A table of mean nearest-neighbour distance, elastic constant C12 and elastic constant C13 for crystals of space group P-6m2

The table below lists the mean nearest-neighbour distance, elastic constant C12 and elastic constant C13 of 7 crystals of space group P-6m2, all calculated with SevenNet-l3i5 in SevenNet.

```
crystal	mean nearest-neighbour distance (Å)	C12 (GPa)	C13 (GPa)
Nb3CN2	2.257	197	187
Zr3Ta2C5	2.325	177	136
TiPbN2	2.217	227	121
Ga2CO	2.045	151	120
EuAl9CoPd	2.554	84	62
La3ScGe3	2.989	59	44
Fe2AsBr	2.488	83	31
```

La3ScGe3 has the largest mean nearest-neighbour distance in the table, 2.989 Å, while Ga2CO has the smallest, 2.045 Å. Where the elastic constant C12 is higher, the mean nearest-neighbour distance tends to be smaller. The trend does not hold for Nb3CN2 and Ga2CO. The elastic constant C12 of Nb3CN2 (197 GPa) exceeds that of Ga2CO (151 GPa), while the mean nearest-neighbour distance of Nb3CN2 (2.257 Å) is larger than the 2.045 Å of Ga2CO.